### Lithium vacancies: calculated outward shift of the neighbours and density of states near the Fermi level

This memo covers 11 lithium vacancies. Their outward shift of the neighbours and density of states near the Fermi level come from r2SCAN calculations run in VASP and are given in the table that follows.

| crystal | crystal structure | defect | mean outward shift of neighbours (Å) | DOS within 0.4 eV of the Fermi level (states/eV per atom) |
|---|---|---|---|---|
| Li5Sn2 | R-3m | Li vacancy (next to 5 Li and 3 Sn), cell of 27 atoms | -0.152 | 0.2 |
| Li3Sb | Cu3Au type | Li vacancy (site 2 of 2), cell of 31 atoms | -0.025 | 0.4 |
| LiGa2Pd | Heusler | Li vacancy, cell of 31 atoms | -0.117 | 0.2 |
| Li2GaRh | F-43m | Li vacancy (next to 4 Ga and 4 Li), cell of 31 atoms | -0.157 | 0.3 |
| LiPd2Ge | Heusler | Li vacancy, cell of 31 atoms | -0.043 | 0.5 |
| Li3In | I4/mmm | Li vacancy (site 1 of 2), cell of 31 atoms | -0.058 | 0.4 |
| LiMg2Pt | Heusler | Li vacancy, cell of 31 atoms | -0.101 | 0.3 |
| LiMgSb | half-Heusler | Li vacancy, cell of 23 atoms | -0.225 | 0.2 |
| LiGa | Fd-3m | Li vacancy, cell of 31 atoms | -0.183 | 0.1 |
| LiCoAs | P4/nmm | Li vacancy, cell of 23 atoms | 0.002 | 0.6 |
| Li2Si | R-3m | Li vacancy (13-fold site), cell of 23 atoms | -0.041 | 0.2 |

The table shows a positive tendency between outward shift of the neighbours and density of states near the Fermi level. A larger outward shift of the neighbours mostly comes with a higher density of states near the Fermi level. The Li vacancy in Li2Si and the Li vacancy in Li2GaRh go against this tendency. The outward shift of the neighbours of the Li vacancy in Li2Si (-0.041 Å) is larger than that of the Li vacancy in Li2GaRh (-0.157 Å), yet its density of states near the Fermi level (0.2 states/eV per atom) is lower than the density of states near the Fermi level of the Li vacancy in Li2GaRh (0.3 states/eV per atom). Of the crystals listed, the Li vacancy in LiCoAs has the largest outward shift of the neighbours (0.002 Å) and the Li vacancy in LiMgSb has the smallest outward shift of the neighbours (-0.225 Å). Averaged over the 3 crystals that contain gallium, the outward shift of the neighbours is -0.152 Å, compared with -0.080 Å for the remaining crystals.